## Crystals of three elements: formation energy, density of states near the Fermi level and mean nearest-neighbour distance

The table below gives calculated formation energy, density of states near the Fermi level and mean nearest-neighbour distance for 17 crystals of three elements, obtained with AM05 as implemented in VASP 6.6.1. The column giving mean atomic mass is obtained from each formula and is not an outcome of the calculations.

| crystal | structure | mean atomic mass (u) | formation energy (eV/atom) | DOS within 0.2 eV of the Fermi level (states/eV per atom) | mean nearest-neighbour distance (Å) |
|---|---|---|---|---|---|
| TaNb2C3 | P-3m1 | 67.1 | -0.5726 | 0.3 | 2.219 |
| Y3Zn2Cu | P4/mmm | 76.8 | -0.2910 | 1.0 | 3.011 |
| NbCo2Mo | Cmmm | 76.7 | -0.0358 | 0.9 | 2.619 |
| PtReSb | half-Heusler | 167.7 | 0.8030 | 1.5 | 2.658 |
| VNi2Sb | Heusler | 72.5 | -0.0957 | 1.0 | 2.586 |
| NiRuSi4 | R-3m | 45.4 | -0.4371 | 0.3 | 2.347 |
| HfNi2Si2 | I4/mmm | 70.4 | -0.8595 | 0.5 | 2.362 |
| BaMgIn3 | I-4m2 | 101.2 | -0.3752 | 0.3 | 3.046 |
| ZrAlCd2 | Heusler | 85.8 | 0.1077 | 0.9 | 2.943 |
| NiAuSn | I4/mmm | 124.8 | -0.1598 | 0.7 | 2.661 |
| HfMo2C3 | P-3m1 | 67.7 | -0.3031 | 0.5 | 2.184 |
| Mo3Si5Ge | Cm | 55.7 | -0.5824 | 0.1 | 2.589 |
| V6OsGe | Pm-3 | 71.1 | -0.3594 | 0.8 | 2.406 |
| Sc2GaC2 | I4/mmm | 36.7 | -0.3816 | 0.4 | 2.032 |
| TiVGe | I4/mmm | 57.1 | -0.6323 | 0.6 | 2.559 |
| HfW2C3 | P-3m1 | 97.0 | -0.2394 | 0.4 | 2.188 |
| Cu3Ag3Sn2 | P-6m2 | 94.0 | 0.0325 | 0.3 | 2.772 |

- There is a broad tendency for a higher mean atomic mass to go with a higher formation energy.
- The trend does not hold for BaMgIn3 and VNi2Sb. Although BaMgIn3 has the higher mean atomic mass of the two (101.2 u versus 72.5 u), its formation energy of -0.3752 eV/atom is lower than that of VNi2Sb (-0.0957 eV/atom).
- Likewise, HfNi2Si2 has a higher mean atomic mass than Sc2GaC2 (70.4 u versus 36.7 u), whilst its formation energy is lower (-0.8595 eV/atom versus -0.3816 eV/atom).
- Of the crystals listed, HfNi2Si2 has the lowest formation energy (-0.8595 eV/atom) and PtReSb the highest (0.8030 eV/atom).